**Computed density, formation energy and mean nearest-neighbour distance across crystals of space group P4/mmm**

The table below lists the density, formation energy and mean nearest-neighbour distance of 14 crystals of space group P4/mmm, calculated with SevenNet-0 in SevenNet. The mean atomic mass is not a calculated result. It follows directly from the formula.

| crystal | mean atomic mass (u) | density (g/cm³) | formation energy (eV/atom) | mean nearest-neighbour distance (Å) |
|---|---|---|---|---|
| Ti2SnPbS6 | 61.40 | 4.825 | −0.7972 | 2.55 |
| BaTi2SnO6 | 44.78 | 5.837 | −2.6791 | 2.15 |
| ZrTaPb2O6 | 78.26 | 9.076 | −2.2609 | 2.22 |
| Ti2Co5NiW2 | 81.68 | 10.706 | −0.1360 | 2.52 |
| BaSr2Zr3O9 | 48.68 | 5.391 | −3.2380 | 2.27 |
| Sr2ZrHfO6 | 54.09 | 6.195 | −3.3097 | 2.25 |
| LuScAl2O6 | 36.99 | 6.230 | −3.0295 | 1.98 |
| ScGaN2 | 35.67 | 5.504 | −1.0320 | 2.21 |
| Al4Ni3Pd | 48.80 | 6.393 | −0.7401 | 2.52 |
| Mn6GaInC2 | 53.82 | 7.671 | −0.1111 | 2.08 |
| Co5Si3Ge2 | 52.42 | 7.598 | −0.3139 | 2.40 |
| Ca2ZrTiO6 | 31.52 | 4.001 | −3.0862 | 2.15 |
| Ta6PdPt | 173.40 | 16.414 | −0.1957 | 2.83 |
| Ge2SnS3 | 60.02 | 4.518 | −0.2180 | 2.66 |

Mean nearest-neighbour distance and mean atomic mass tend to rise together here, with some exceptions. Compare Al4Ni3Pd with ZrTaPb2O6. The mean nearest-neighbour distance of Al4Ni3Pd is larger (2.52 Å against 2.22 Å), yet its mean atomic mass (48.80 u) is lower than that of ZrTaPb2O6 (78.26 u). The largest mean nearest-neighbour distance in the table belongs to Ta6PdPt (2.83 Å), the smallest to LuScAl2O6 (1.98 Å).